On the ionisation energy, band gap and electron affinity of sheets that contain tellurium

In the table that follows, 11 sheets that contain tellurium are listed together with their ionisation energy, band gap and electron affinity, as calculated with PBE in GPAW. All calculations were performed on structures that had been relaxed with rev-vdW-DF2 beforehand.

```
crystal	form	ionisation energy (eV)	band gap (eV)	electron affinity (eV)
VTe2	single layer	5.016	0.24	4.8
SnSb2Te4	parallel, Te over a deeper Te	4.658	0.35	4.3
GeSnSb4Te8	2 layers	4.378	0.40	4.0
SnBiSbTe4	2 layers	4.771	0.43	4.3
CdPTe3	2 layers	4.964	0.61	4.4
PbSb2Te4	parallel, Te over Te	4.923	0.62	4.3
Sb4Te3Se3	single layer	4.947	0.65	4.3
WTe2	4 layers	4.433	0.92	3.5
GaTe	2 layers	4.876	0.92	4.0
GeBi2Te4	parallel, Te over Te	4.860	0.96	3.9
WMoTe4	single layer	4.772	1.11	3.7
```

A tendency is seen for the electron affinity to decrease as the band gap increases: crystals with a larger band gap mostly show a smaller electron affinity. Comparison of PbSb2Te4 with GeSnSb4Te8 shows a departure from this pattern. The band gap of PbSb2Te4 is larger (0.62 eV compared with 0.40 eV), whereas its electron affinity is larger (4.3 eV compared with 4.0 eV).